# The density, elastic constant C12, shear modulus and elastic constant C13 of crystals of space group P-6m2

Here we report calculated density, elastic constant C12, shear modulus and elastic constant C13 for 8 crystals of space group P-6m2. All values come from PBEsol calculations run in VASP. Not all of these crystals are necessarily accessible in practice, since calculations of this kind cannot show whether they can be made, and some exist only on paper.

| crystal | density (g/cm³) | C12 (GPa) | shear modulus (GPa) | C13 (GPa) |
|---|---|---|---|---|
| K3IBr2 | 3.0 | 11 | 6.57 | 9 |
| BaAlGa | 4.5 | 33 | 25.61 | 17 |
| KTiPBr2 | 3.3 | 53 | 8.36 | 18 |
| Y2Be3As4 | 4.4 | 63 | 32.32 | 30 |
| AlGaIn2Se6 | 5.5 | 69 | 19.19 | 36 |
| TiV2CN2 | 5.9 | 184 | 198.76 | 115 |
| VWN2 | 11.8 | 189 | 242.09 | 192 |
| PtRu5 | 14.2 | 209 | 170.87 | 201 |

Crystals with a higher elastic constant C12 tend to have a higher density as well, though not necessarily without exceptions. The trend does not hold for KTiPBr2 and BaAlGa. Although the elastic constant C12 of KTiPBr2 is higher (53 GPa versus 33 GPa), its density (3.3 g/cm³) is lower than that of BaAlGa (4.5 g/cm³). Of all the entries, PtRu5 reaches the highest density (14.2 g/cm³), while K3IBr2 has the lowest density (3.0 g/cm³).